Minimum direct gap, surface energy, mean nearest-neighbour distance and electron affinity of films with (110) faces that contain tellurium

The 15 films with (110) faces that contain tellurium in the table are listed with their minimum direct gap, surface energy, mean nearest-neighbour distance and electron affinity. These were obtained from calculations with r2SCAN in the unnamed code.

| crystal | crystal structure | film | minimum direct gap (eV) | surface energy (J/m²) | mean nearest-neighbour distance (Å) | electron affinity (eV) |
|---|---|---|---|---|---|---|
| MgZnTe2(110) | I-42d | 15.5 Å | 2.6 | 0.347 | 2.661 | 3.15 |
| ZnBeTe2(110) | I-42d | 10.3 Å | 2.5 | 0.374 | 2.466 | 3.32 |
| SrCaTe2(110) | P4/mmm | 16.2 Å | 2.2 | 0.329 | 3.225 | 2.57 |
| ZnTe(110) | zinc blende | 17.3 Å | 2.1 | 0.320 | 2.618 | 3.34 |
| MgHgTe2(110) | I-42d | 9.1 Å | 1.8 | 0.252 | 2.763 | 3.80 |
| Ga2GeTe(110) | I-42d | 4.2 Å | 1.5 | 0.493 | 2.481 | 3.86 |
| ThBaTe4(110) | C2/m | 5.7 Å | 1.4 | 0.420 | 3.003 | 3.98 |
| HgZnTe2(110) | I-42d | 13.4 Å | 1.2 | 0.229 | 2.665 | 4.04 |
| CdPb4Te5(110) | I4/m | 14.2 Å | 1.1 | 0.271 | 3.002 | 3.75 |
| In2GeTe(110) | I-42d | 9.0 Å | 1.1 | 0.452 | 2.690 | 3.77 |
| GeSn4Te5(110) | I4 | 13.9 Å | 1.0 | 0.216 | 2.917 | 3.55 |
| AuSbTe(110) | C2/c | 8.4 Å | 0.8 | 0.182 | 2.698 | 4.27 |
| ZrGeTe4(110) | Cmc2_1 | 11.6 Å | 0.7 | 0.585 | 2.725 | 4.25 |
| HgTe(110) | zinc blende | 11.5 Å | 0.6 | 0.157 | 2.798 | 4.44 |
| LaBiTe2O(110) | P4/nmm | 8.5 Å | 0.6 | 0.428 | 2.635 | 3.95 |

- A larger electron affinity generally goes with a smaller minimum direct gap.
- Ga2GeTe(110) and GeSn4Te5(110) run against this tendency. Ga2GeTe(110) has the larger electron affinity, 3.86 eV against 3.55 eV, but its minimum direct gap, 1.5 eV, is larger than the 1.0 eV of GeSn4Te5(110).
- Another counterexample: the electron affinity is larger for ThBaTe4(110) (3.98 eV) than for CdPb4Te5(110) (3.75 eV), whereas the minimum direct gap is larger for ThBaTe4(110) (1.4 eV) than for CdPb4Te5(110) (1.1 eV).
- Of the crystals in the table, 4 contain zinc. Their mean minimum direct gap is 2.1 eV, against 1.2 eV for the remaining ones.